# The net spin moment per atom, work function and density of states near the Fermi level of films that contain manganese

This section collects the net spin moment per atom, work function and density of states near the Fermi level of 7 films that contain manganese. Every value was obtained from PW91 calculations carried out in GPAW. The crystal structures used here had been relaxed beforehand with PBE.

| crystal | crystal structure | film | net moment per atom (μB) | work function (eV) | DOS within 0.2 eV of the Fermi level (states/eV per atom) |
|---|---|---|---|---|---|
| MnO(110) | rock salt | 9.4 Å | 2.36 | 3.52 | 0.581 |
| MnFe4(111) | – | 8 Å, Mn at the surface | 2.70 | 3.73 | 1.384 |
| Mn2BiSb(11-20) | P-6m2 | 8.4 Å | 1.77 | 4.25 | 0.572 |
| MnSi(001) | P2_13 | 9.0 Å | 0.77 | 4.31 | 0.545 |
| MnZnTe2(10-10) | – | 11 Å, Te at the surface | 1.19 | 4.85 | 0.407 |
| Mn3Zn3Te4Se2(10-10) | – | 11 Å, Se at the surface | 1.21 | 5.01 | 0.337 |
| Mn3Zn3Te4S2(10-10) | – | 11 Å, S at the surface | 1.07 | 5.23 | 0.482 |

The two ends of the range in net spin moment per atom are marked by MnFe4(111), with 2.70 μB, and by MnSi(001), with 0.77 μB. In these crystals, a larger work function generally goes along with a smaller net spin moment per atom. Comparing Mn3Zn3Te4Se2(10-10) with MnSi(001) shows a departure from the tendency: Mn3Zn3Te4Se2(10-10) has the larger work function (5.01 eV versus 4.31 eV) but the larger net spin moment per atom (1.21 μB versus 0.77 μB).